Computed values for crystals of space group Cc: density and formation energy

Calculated density and formation energy are given for 13 crystals of space group Cc. The calculations were done with HSE06 in the unnamed code. The column of mean atomic mass comes from the formula, not from the calculations.

```
crystal,density (g/cm³),mean atomic mass (u),formation energy (eV/atom)
InCuSeS,5.189,72.3,-0.62
MgZn3Se4,4.645,67.0,-1.00
CdAg2SnTe3S,5.665,107.7,-0.34
GaCdCuS3,4.509,57.0,-0.73
CuGe2As3,5.455,72.3,-0.08
MgCd2Se3,4.792,81.0,-0.98
GaCuTeS,5.299,73.2,-0.54
TiGeN2O,3.563,32.9,-1.25
Ga2TeSeS,4.503,75.6,-0.66
TiGeP2O,3.150,39.7,-0.77
GaCuSeS,4.949,61.1,-0.68
Mg2CdSe3,4.049,66.3,-1.20
Al2TeSeS,3.553,58.5,-0.95
```

On the whole, the density is higher in crystals whose formation energy is higher. The trend is not without exceptions. One exception is Ga2TeSeS compared with MgCd2Se3: Ga2TeSeS has the higher formation energy of the two (-0.66 eV/atom against -0.98 eV/atom), yet its density is lower (4.503 g/cm³ against 4.792 g/cm³).

TiGeP2O and MgZn3Se4 form a further exception. Formation energy: -0.77 eV/atom for TiGeP2O, -1.00 eV/atom for MgZn3Se4. So the higher formation energy belongs to TiGeP2O. Density: 3.150 g/cm³ for TiGeP2O, 4.645 g/cm³ for MgZn3Se4. Against the tendency, the density of TiGeP2O is lower. Of all entries, the density of CdAg2SnTe3S is highest (5.665 g/cm³). That of TiGeP2O is lowest (3.150 g/cm³). Of these crystals, 5 contain copper. Their mean density is 5.080 g/cm³. For the others, it is 4.240 g/cm³.